Listed here are 6 crystals that contain cadmium with their elastic constant C11, elastic constant C44, elastic constant C12 and band gap. These are calculated values, obtained with r2SCAN in GPAW 26.7.0, not measurements.

<table>
<tr><th>crystal</th><th>structure</th><th>C11 (GPa)</th><th>C44 (GPa)</th><th>C12 (GPa)</th><th>band gap (eV)</th></tr>
<tr><td>AlCdAsSe</td><td>R3m</td><td>104</td><td>24.1</td><td>41</td><td>1.606</td></tr>
<tr><td>ZnCd2Te3</td><td>P3m1</td><td>67</td><td>14.6</td><td>30</td><td>1.187</td></tr>
<tr><td>ZnCd2Se3</td><td>P3m1</td><td>82</td><td>15.6</td><td>40</td><td>1.107</td></tr>
<tr><td>BaCd2As2</td><td>P-3m1</td><td>98</td><td>26.2</td><td>29</td><td>0.653</td></tr>
<tr><td>LiCdAuSn</td><td>F-43m</td><td>71</td><td>29.3</td><td>71</td><td>0.000</td></tr>
<tr><td>CdSnSb2</td><td>I-42d</td><td>61</td><td>27.1</td><td>34</td><td>0.000</td></tr>
</table>

Broadly, the elastic constant C44 moves against the band gap: a larger band gap mostly goes with a lower elastic constant C44. One exception is AlCdAsSe. Its band gap is larger than that of ZnCd2Te3 (1.606 eV against 1.187 eV), yet its elastic constant C44 is higher (24.1 GPa against 14.6 GPa).